This table covers 7 films that contain fluorine. For each crystal it gives the ionisation energy and minimum direct gap. The values come from calculations with PBEsol+D3, run in SIESTA.

```
crystal      crystal structure    film  ionisation energy (eV)  minimum direct gap (eV)
ZnF2(110)               rutile  10.2 Å                     7.9                    3.388
Li4NF(001)              I4_1/a   9.8 Å                     2.1                    1.358
NaAsF6(001)              Fm-3m  12.1 Å                     9.5                    4.617
CaCdF4(100)               Pmmn   5.8 Å                     6.6                    3.773
MgF2(100)               rutile   9.4 Å                     9.2                    6.466
Sn2IF3(110)               Cmcm  12.2 Å                     5.4                    2.730
BaIF(100)               P4/nmm   6.9 Å                     4.6                    3.772
```

As a rule, a larger minimum direct gap goes with a higher ionisation energy in this table. CaCdF4(100) and ZnF2(110) form an exception. CaCdF4(100) has the larger minimum direct gap of the two, with 3.773 eV against 3.388 eV. Its ionisation energy, however, is lower, with 6.6 eV against 7.9 eV. MgF2(100) has the largest minimum direct gap in the table, at 6.466 eV. Li4NF(001) has the smallest, at 1.358 eV.